# Formation energy, elastic constant C33 and Debye temperature for a set of crystals that contain oxygen

With PBEsol in VASP 6.6.1, the formation energy, elastic constant C33 and Debye temperature were calculated for 14 crystals that contain oxygen. The table collects the results.

| crystal | formation energy (eV/atom) | C33 (GPa) | elastic Debye temperature (K) |
|---|---|---|---|
| SiO2 (rutile) | -2.8224 | 716.3 | 1170.14 |
| LiAlC2O6 (R-3) | -2.0441 | 120.6 | 691.46 |
| Hf2SiGeO8 (I-4m2) | -3.0133 | 474.7 | 552.91 |
| SrCaSn2O6 (P4/mmm) | -2.2482 | 313.7 | 546.39 |
| ZrO2 (P4_2/nmc) | -3.5435 | 311.6 | 528.92 |
| NiSb2O6 (P-31m) | -1.2567 | 171.6 | 481.44 |
| Cd2SiGeO6 (R3) | -1.8260 | 247.2 | 464.43 |
| CdSnO3 (R3c) | -1.5011 | 195.2 | 446.03 |
| CdSnO3 (R32) | -1.4808 | 201.5 | 372.75 |
| AlInCdO4 (R3m) | -1.9597 | 291.0 | 368.38 |
| CaZn3O4 (I-42m) | -1.8209 | 130.5 | 352.00 |
| CuPbO2 (P4/mmm) | -0.7896 | 135.2 | 322.33 |
| K3NaTe2O6 (P-3) | -1.5427 | 57.5 | 266.41 |
| Rb2NiO2 (I4/mmm) | -1.1379 | 68.5 | 215.07 |

Crystals with a higher formation energy mostly have a lower Debye temperature, though not every pair follows this. Not every pair follows this. NiSb2O6 has a higher formation energy than AlInCdO4, -1.2567 eV/atom against -1.9597 eV/atom, yet its Debye temperature is higher: 481.44 K against 368.38 K. At the top end of the Debye temperature range stands SiO2 with 1170.14 K. The bottom end is Rb2NiO2 with 215.07 K. Of the entries, 3 contain silicon. Their mean Debye temperature is 729.16 K, while the remaining crystals average 417.38 K.